The following data cover 10 crystals of space group I4mm. For each, the table gives the net spin moment per atom, formation energy, density of states near the Fermi level and degree of spin polarisation near the Fermi level, calculated with PBEsol in VASP 6.6.1.

| crystal | net moment per atom (μB) | formation energy (eV/atom) | DOS within 0.2 eV of the Fermi level (states/eV per atom) | degree of spin polarisation (%) |
|---|---|---|---|---|
| LaMgTiO4 | 0.138 | -2.68 | 0.25 | 82.74 |
| ZrRuPb2O6 | 0.200 | -1.81 | 0.30 | 78.01 |
| Hf2Ti2CrN5 | 0.229 | -1.66 | 0.37 | 12.92 |
| Ti3CrMoN5 | 0.212 | -1.35 | 0.43 | 6.46 |
| KYIrO4 | 0.059 | -1.85 | 0.66 | 29.66 |
| HfVRuN3 | 0.084 | -0.87 | 0.75 | 35.67 |
| Fe3CoPd3 | 1.561 | 0.01 | 0.79 | 57.53 |
| TiAlRu | 0.213 | -0.59 | 1.00 | 3.27 |
| CoNi2Pd2 | 0.734 | 0.04 | 1.35 | 71.55 |
| Mn2Fe2Ni | 1.535 | 0.10 | 1.53 | 19.18 |

Among these crystals the net spin moment per atom is largest for Fe3CoPd3 and smallest for KYIrO4, with values of 1.561 μB and 0.059 μB. Broadly, the net spin moment per atom follows the formation energy: a higher formation energy mostly goes with a larger net spin moment per atom.

HfVRuN3 and ZrRuPb2O6 show an exception. The formation energy is higher for HfVRuN3 (-0.87 eV/atom, against -1.81 eV/atom for ZrRuPb2O6), yet the net spin moment per atom of HfVRuN3 is smaller: 0.084 μB against 0.200 μB. For the 3 crystals that contain oxygen, the mean net spin moment per atom comes to 0.132 μB. The remaining crystals give a mean of 0.653 μB.

Not all crystals in this list are known to be makeable, and calculations like these cannot settle that. Some exist only on paper.